Table of minimum direct gap, density and mean nearest-neighbour distance for crystals that contain mercury

Using PBEsol as implemented in SIESTA, the minimum direct gap, density and mean nearest-neighbour distance were computed for 16 crystals that contain mercury. The table summarizes these values.

| crystal | structure | minimum direct gap (eV) | density (g/cm³) | mean nearest-neighbour distance (Å) |
|---|---|---|---|---|
| Mg4HgS5 | R3m | 1.451 | 3.2 | 2.475 |
| Zn4HgS5 | R3m | 1.040 | 5.0 | 2.353 |
| Mg3Hg2Se5 | I-4m2 | 0.725 | 5.2 | 2.620 |
| Zn4HgSeS4 | R3m | 1.004 | 5.2 | 2.366 |
| MgCdHgTe3 | P3m1 | 0.545 | 5.8 | 2.812 |
| ZnHgS2 | P6_3mc | 0.557 | 6.1 | 2.395 |
| Na2HgO2 | I4/mmm | 1.766 | 6.1 | 2.130 |
| AlGaHgTe4 | I-4 | 1.159 | 6.2 | 2.665 |
| Zn2Hg2PbS5 | Imm2 | 1.513 | 6.2 | 2.442 |
| GaAgHg2S4 | Pmn2_1 | 0.374 | 6.2 | 2.396 |
| Zn2CdHgTe4 | Cm | 0.528 | 6.3 | 2.695 |
| Cd4Hg2Te4SeS | C2 | 0.155 | 6.4 | 2.698 |
| Zn3HgTe4 | R3m | 0.643 | 6.5 | 2.638 |
| Zn2CdHg2Te5 | Imm2 | 0.279 | 6.6 | 2.744 |
| Lu2HgS4 | spinel | 0.254 | 6.7 | 2.590 |
| ZnCdHg2Te4 | P-42m | 0.284 | 7.0 | 2.699 |

Among the crystals in the table, ZnCdHg2Te4 has the highest density, at 7.0 g/cm³, and Mg4HgS5 the lowest, at 3.2 g/cm³. The density and the minimum direct gap tend to move in opposite directions: most crystals with a higher density have a smaller minimum direct gap.

The comparison of Zn2Hg2PbS5 with Mg3Hg2Se5 runs against this pattern. Although Zn2Hg2PbS5 has a higher density (6.2 g/cm³ versus 5.2 g/cm³), its minimum direct gap of 1.513 eV is larger than that of Mg3Hg2Se5 (0.725 eV). Although Na2HgO2 and GaAgHg2S4 are almost equal in density, at 6.1 g/cm³ and 6.2 g/cm³, their minimum direct gap differs markedly: 1.766 eV against 0.374 eV.